Each row of the table below is one of 12 crystals that contain silicon. The columns give the density, formation energy and volume per atom, which we calculated with PET-OMAD-S in UPET.

| crystal | structure | density (g/cm³) | formation energy (eV/atom) | volume per atom (Å³) |
|---|---|---|---|---|
| SiSn | Pm | 4.563 | 0.1494 | 26.7 |
| Si5Ge3 | R3m | 3.557 | 0.0092 | 20.9 |
| Si5Ge3 | P-4m2 | 3.560 | 0.0095 | 20.9 |
| Zr4HfTi2NbSi8 | Pm | 6.109 | -0.9164 | 16.3 |
| HfTiSi2 | P2_1/m | 7.480 | -0.8601 | 15.7 |
| Sc2NbVSi4 | Pm | 4.601 | -0.7255 | 15.6 |
| Si8SnC3 | Cm | 3.404 | 0.1358 | 15.4 |
| Si3C | Pm | 2.706 | 0.2403 | 14.8 |
| Re2Si | I4/mmm | 16.510 | -0.2847 | 13.4 |
| NbV2Si6 | C222 | 5.103 | -0.5947 | 13.1 |
| ZrSiC2 | Pm | 4.794 | -0.1181 | 12.4 |
| Mo2SiC | P-6m2 | 7.878 | -0.2388 | 12.2 |

Looking down the formation energy column, we found the largest value for Si3C (0.2403 eV/atom) and the smallest for Zr4HfTi2NbSi8 (-0.9164 eV/atom). As a rule, a higher density went along with a lower formation energy in this table. The rule was a tendency, and it had exceptions. The trend did not hold for every pair. Re2Si had the higher density (16.510 g/cm³ against 6.109 g/cm³), yet its formation energy (-0.2847 eV/atom) was higher than that of Zr4HfTi2NbSi8 (-0.9164 eV/atom).